## Table of density and formation energy: crystals that contain tantalum

The table below lists the density and formation energy of 10 crystals that contain tantalum, as calculated with MACE-MPA-0 in MACE 0.3.16.

| crystal | density (g/cm³) | formation energy (eV/atom) |
|---|---|---|
| Hf3Ta (Pmm2) | 13.992 | 0.105 |
| TaNiH (Amm2) | 12.999 | -0.094 |
| TaNbGa6 (Cmme) | 9.149 | -0.249 |
| Ti2Ta2Si3Ge (Pmm2) | 8.046 | -0.370 |
| Ta3VWC5 (Imm2) | 13.025 | -0.445 |
| TaNb3P4 (Imm2) | 7.819 | -0.965 |
| TaBi2SbO8 (Immm) | 8.002 | -1.865 |
| CeTaPb2O6 (R3) | 8.447 | -2.436 |
| Ca2ScTaO6 (P4/mmm) | 5.056 | -3.204 |
| YScTaNbO8 (P2) | 5.869 | -3.296 |

Of all the crystals listed, Hf3Ta has the highest density (13.992 g/cm³) and Ca2ScTaO6 the lowest (5.056 g/cm³). On the whole, the formation energy is higher where the density is higher, though the tendency is not without exceptions. An exception is Ta3VWC5: its density is higher than that of TaNbGa6 (13.025 g/cm³ against 9.149 g/cm³), yet its formation energy is lower (-0.445 eV/atom against -0.249 eV/atom). Likewise, CeTaPb2O6 and TaNb3P4 do not follow the pattern. The density of CeTaPb2O6 is higher than that of TaNb3P4 (8.447 g/cm³ and 7.819 g/cm³ respectively), whereas its formation energy is lower (-2.436 eV/atom against -0.965 eV/atom). The mean density is 6.843 g/cm³ for the 4 crystals that contain oxygen and 10.838 g/cm³ for the rest of the table.